# Band gaps for crystals of space group Pmc2_1

The data cover 8 crystals of space group Pmc2_1. Their band gaps were computed in ABINIT at the PBE level. The column with the mean atomic mass comes from the formula alone.

```
crystal  band gap (eV)  mean atomic mass (u)
LiHO               4.6                  7.98
LiHS               3.5                 13.34
Ga3AlN4            2.2                 36.52
SrF2               6.0                 41.87
AlIn3N4            0.4                 53.43
TaSbO5             1.6                 54.67
GaInP2             0.8                 61.62
Ru2AsP             0.0                 77.01
```

In most cases, the crystal with the larger band gap has the lower mean atomic mass. Some pairs break this pattern. SrF2 and LiHS go against this tendency. SrF2 has the larger band gap of the two (6.0 eV against 3.5 eV). Yet its mean atomic mass is higher (41.87 u against 13.34 u). SrF2 has the largest band gap, with 6.0 eV. Ru2AsP has the smallest, with 0.0 eV.